### Work function and density of states near the Fermi level, films with (11-20) faces

Listed below are 6 films with (11-20) faces. Their work function and density of states near the Fermi level were calculated in GPAW with PBEsol.

```
crystal        crystal structure                     film  work function (eV)  DOS within 0.2 eV of the Fermi level (states/eV per atom)
W3SbP2(11-20)                  –  10 Å, Sb at the surface                 4.6                                                       0.64
Nb2CS(11-20)            P6_3/mmc                    4.9 Å                 4.0                                                       0.49
ZrHfN2(11-20)              P-6m2                    9.4 Å                 3.9                                                       0.51
HfTaCN(11-20)                R3m                    6.3 Å                 3.8                                                       0.40
TaWC(11-20)                 P3m1                    7.7 Å                 4.0                                                       0.72
Li5In4(11-20)              P-3m1                    4.7 Å                 3.3                                                       0.30
```

Where work function is larger, density of states near the Fermi level is mostly higher as well. For W3SbP2(11-20) the work function is larger than for TaWC(11-20) (4.6 eV, 4.0 eV), but the density of states near the Fermi level is lower (0.64 states/eV per atom, 0.72 states/eV per atom). W3SbP2(11-20) tops the table in work function with 4.6 eV, and Li5In4(11-20) comes last with 3.3 eV.